Data brief: minimum direct gaps of crystals of space group P4/mmm that contain oxygen

Using VASP, HSE03 calculations were carried out for 11 crystals of space group P4/mmm that contain oxygen. The table holds their calculated minimum direct gaps. Before these calculations, the structures were relaxed with r2SCAN. The mean atomic mass in the table was not a calculated result but followed from the formula.

| crystal | mean atomic mass (u) | minimum direct gap (eV) |
|---|---|---|
| Li2TiWO6 | 34.2 | 1.8 |
| HfSnO4 | 60.2 | 2.1 |
| LaSc2BiO6 | 53.4 | 2.7 |
| K2TaSbO6 | 47.7 | 2.8 |
| Mg2ScTaO6 | 37.1 | 2.9 |
| Ba4Zr3TiO12 | 53.1 | 3.1 |
| BaSrHfTiO6 | 54.7 | 3.2 |
| BaZrGa2O6 | 46.4 | 3.3 |
| ZrHf2Pb3O9 | 80.9 | 3.3 |
| Sr2ZrTiO6 | 41.0 | 3.7 |
| SrHfAl2O6 | 41.6 | 4.0 |

Across the entries, the mean atomic mass and the minimum direct gap varied without a clear pattern between them. The minimum direct gap was largest for SrHfAl2O6, with 4.0 eV, and smallest for Li2TiWO6, with 1.8 eV. Averaged over the 3 crystals that contain strontium, the minimum direct gap was 3.6 eV, against 2.8 eV for the rest.